Results for crystals that contain gold: volume per atom, density and formation energy

For 20 crystals that contain gold, the volume per atom, density and formation energy were calculated with PET-OMat-S using UPET, and the results are collected in the table below.

| crystal | volume per atom (Å³) | density (g/cm³) | formation energy (eV/atom) |
|---|---|---|---|
| TiNi2Au (Heusler) | 13.572 | 11.080 | -0.315 |
| AgAu (R-3m) | 17.835 | 14.191 | -0.051 |
| AgAu (Pmmn) | 17.865 | 14.167 | -0.054 |
| AgAu3 (Cu3Au type) | 17.878 | 16.226 | -0.057 |
| In2Au3Pd2Si3 (P2/m) | 18.413 | 10.079 | -0.152 |
| Ag2Au3Sn (C2/m) | 19.010 | 13.471 | -0.080 |
| CuAuPdSn (P3m1) | 19.196 | 10.503 | -0.047 |
| Cd2AgAu (Heusler) | 19.483 | 11.286 | -0.136 |
| SrAuSi3 (I4mm) | 19.741 | 6.205 | -0.364 |
| Ag3Au3Sn2 (R-3m) | 19.888 | 12.022 | -0.049 |
| CuAgAuSn (P3m1) | 20.253 | 9.984 | 0.029 |
| CuAuSn2 (Imm2) | 21.706 | 9.523 | -0.118 |
| LaZnAuAs2 (P3m1) | 23.236 | 7.877 | -0.693 |
| RbCd6Au4 (P-6m2) | 23.884 | 9.783 | -0.211 |
| Au3Sn2Sb2 (Cm) | 24.459 | 10.395 | -0.070 |
| In2Au (antifluorite) | 24.472 | 9.649 | -0.257 |
| InAgAu4Sn6 (P3m1) | 24.836 | 9.599 | -0.108 |
| GaAuTe2 (P-3m1) | 25.730 | 8.420 | -0.064 |
| Rb3Ag2AuC6N6 (P-1) | 27.672 | 2.751 | -0.134 |
| CsLiAu2S2 (C2/m) | 32.621 | 5.073 | -0.791 |

Of the crystals listed, AgAu3 has the highest density (16.226 g/cm³) and Rb3Ag2AuC6N6 the lowest (2.751 g/cm³). Crystals with a higher density generally have a smaller volume per atom, although the trend is not without exceptions. The tendency does not hold for Au3Sn2Sb2 and SrAuSi3. The density is 10.395 g/cm³ for Au3Sn2Sb2 and 6.205 g/cm³ for SrAuSi3, while the volume per atom is 24.459 Å³ and 19.741 Å³ respectively, so the volume per atom of Au3Sn2Sb2 is larger. Since the atoms of Au3Sn2Sb2 are heavier on average (153.12 u against 73.77 u for SrAuSi3), Au3Sn2Sb2 ends up denser than SrAuSi3, even with the larger volume per atom.